The following values of the surface energy and mean nearest-neighbour distance refer to 7 films with (001) faces and were obtained from EAM calculations performed with LAMMPS 22 Jul 2025.

```
crystal,crystal structure,film,surface energy (J/m²),mean nearest-neighbour distance (Å)
Ru(001),fcc,3.8 Å,2.894,2.6831
Nb(001),bcc,14.7 Å,2.360,2.8006
TiMo2(001),Fmmm,6.6 Å,2.294,2.7616
TaMo2(001),Cmcm,4.5 Å,2.163,2.7066
CoNi4(001),C2/m,10.5 Å,2.072,2.4618
Fe3Ni2(001),C2/m,5.5 Å,1.967,2.4363
Fe2Co(001),Fmmm,5.9 Å,1.532,2.4603
```

Among the crystals listed, Ru(001) has the highest surface energy, at 2.894 J/m², and Fe2Co(001) the lowest, at 1.532 J/m². The mean nearest-neighbour distance and the surface energy tend to increase together: where the mean nearest-neighbour distance is larger, the surface energy is mostly higher too. TiMo2(001) and Ru(001) illustrate that the relation is not strict: TiMo2(001) has the larger mean nearest-neighbour distance of the two (2.7616 Å against 2.6831 Å), yet the lower surface energy (2.294 J/m² against 2.894 J/m²).